The following table contains calculated defect formation energy and gap between filled and empty levels for 12 point defects in crystals that contain sulfur. The calculations were done with r2SCAN in GPAW.

\begin{tabular}{lrrrr}
\hline
crystal & crystal structure & defect & defect formation energy (eV) & gap between filled and empty levels (eV) \\
\hline
Ga2SeS & – & S-on-Se antisite, sheet, cell of 36 atoms & -0.3 & 2.66 \\
PbS & rock salt & Li interstitial, cell of 33 atoms & -0.2 & 0.00 \\
BiSb3Te3S3 & – & S-on-Te antisite (site 1 of 3), sheet, cell of 20 atoms & -0.2 & 0.96 \\
Cd6TeSe3S2 & Pm & S-on-Se antisite (site 3 of 3), cell of 24 atoms & -0.1 & 0.77 \\
HgPbTeS & R3m & Pb-on-Hg antisite, cell of 32 atoms & 0.0 & 0.00 \\
Pb5Se2S3 & R-3m & S interstitial, cell of 31 atoms & 1.2 & 0.75 \\
NaYS2 & R-3m & Na interstitial, cell of 29 atoms & 1.6 & 0.00 \\
Al2S3 & Cc & Al vacancy (site 2 of 2), cell of 29 atoms & 2.5 & 0.00 \\
MgZnCd2S4 & Pm & S vacancy (next to 3 Cd and 1 Mg), cell of 31 atoms & 2.6 & 2.54 \\
MgZn2S3 & I-4m2 & Cu interstitial, cell of 31 atoms & 3.2 & 0.00 \\
TiSn3SeS7 & – & Sn vacancy (next to 5 S and 1 Se), sheet, cell of 35 atoms & 3.6 & 0.48 \\
TiP2S6 & Fdd2 & Ti vacancy, cell of 35 atoms & 7.3 & 1.17 \\
\hline
\end{tabular}

In this table I see no clear relation between the gap between filled and empty levels and the defect formation energy. Defect energies refer to neutral defects, with atoms exchanged with the pure elements.